### A table of distance to the site's neighbours and change in volume per atom for point defects in crystals that contain cobalt

All of the numbers in the following table come from calculations with SevenNet-l3i5, run in SevenNet. They give the distance to the site's neighbours and change in volume per atom of 15 point defects in crystals that contain cobalt.

```
crystal    crystal structure                                                                defect  mean distance to neighbours (Å)  change in volume (%)
FeCo               CsCl type                                            Be-doped, cell of 32 atoms                            2.214                 -4.09
Sr2CoH6                Fm-3m                                            In-doped, cell of 36 atoms                            2.694                 -1.66
Fe2Co3Pt3              P-4m2                                                              12.5% Cu                            2.591                 -0.20
TiCo2            cubic Laves                                            Ni-doped, cell of 24 atoms                            2.352                 -0.19
CoSi2                   R-3m  Fe-doped, −2.25% biaxial strain in the (111) plane, cell of 24 atoms                            2.314                 -0.12
CoRu                    P3m1                                                              6.25% Fe                            2.619                  0.01
Al2CoO4               spinel                                            Cu-doped, cell of 56 atoms                            1.998                  0.04
Fe5Co4Ni              P4/mmm                                                                10% Cu                            2.480                  0.26
Al2CoRu              Heusler                                            Ge-doped, cell of 32 atoms                            2.541                  0.31
Al2Co              CdI2 type                                                              12.5% Ga                            2.502                  0.71
Fe2CoNiB4                 Pm                                                              12.5% Cu                            2.203                  1.00
Co                       hcp                                                              4.17% Zn                            2.524                  1.16
FeCo5                     Cm                                                                 5% Ru                            2.482                  1.37
Li2MnCoP2              P-4m2                                            Zn-doped, cell of 48 atoms                            2.466                  1.65
Co3PdSi4                  R3                                                                25% Ga                            2.656                  3.17
```

If we compare the distance to the site's neighbours with the change in volume per atom, no clear pattern appears in these data. Two crystals can be alike in one property and quite different in another. Be-doped FeCo and Fe2CoNiB4 with 12.5% Cu have nearly the same distance to the site's neighbours, 2.214 Å and 2.203 Å, but their change in volume per atom differs clearly, at -4.09 % and 1.00 %.